The table lists the maximum atomic spin moment and density of states near the Fermi level of 16 point defects in crystals that contain aluminium, calculated with PBEsol in the unnamed code.

| crystal | crystal structure | defect | max. spin moment of an atom (μB) | DOS within 0.4 eV of the Fermi level (states/eV per atom) |
|---|---|---|---|---|
| NbAl3 | I4/mmm | 20% Mn | 2.10 | 0.190 |
| Al2CuO4 | spinel | Ge-doped, cell of 28 atoms | 0.54 | 0.472 |
| MnAlGe | P4/nmm | Ni-doped, cell of 24 atoms | 1.97 | 0.486 |
| Mn3Al10 | P6_3/mmc | middle pair of Ga dopants, cell of 26 atoms | 0.79 | 0.522 |
| TaAlCo2 | Heusler | Cd-doped, cell of 32 atoms | 0.95 | 0.543 |
| Al4CoNiPt2 | Amm2 | Co-on-Al antisite (site 1 of 2), +1.5% biaxial strain in the (001) plane, cell of 32 atoms | 1.40 | 0.567 |
| TiAlCo2 | Heusler | Sn-doped, cell of 32 atoms | 0.73 | 0.569 |
| CrAl | P4/nmm | Cr vacancy, cell of 31 atoms | 0.30 | 0.593 |
| MnAlCo2 | Heusler | Ir-doped, cell of 32 atoms | 2.63 | 0.674 |
| AlRu | CsCl type | 6.25% Gd | 6.95 | 0.706 |
| MnAlFe2 | Heusler | Co-doped, cell of 32 atoms | 2.17 | 0.856 |
| AlFe3 | Cu3Au type | Fe-on-Al antisite, cell of 32 atoms | 2.42 | 0.877 |
| Al2Fe6C | P4/mmm | Mo-doped, cell of 36 atoms | 2.12 | 0.883 |
| AlNi3 | Cu3Au type | 25% Ge | 0.20 | 0.923 |
| Al3Fe5 | Im-3m | Si-doped, cell of 32 atoms | 2.17 | 0.979 |
| AlNi7 | Fm-3m | Zn-doped, cell of 32 atoms | 0.47 | 1.285 |

Across this table, density of states near the Fermi level and maximum atomic spin moment are not clearly related.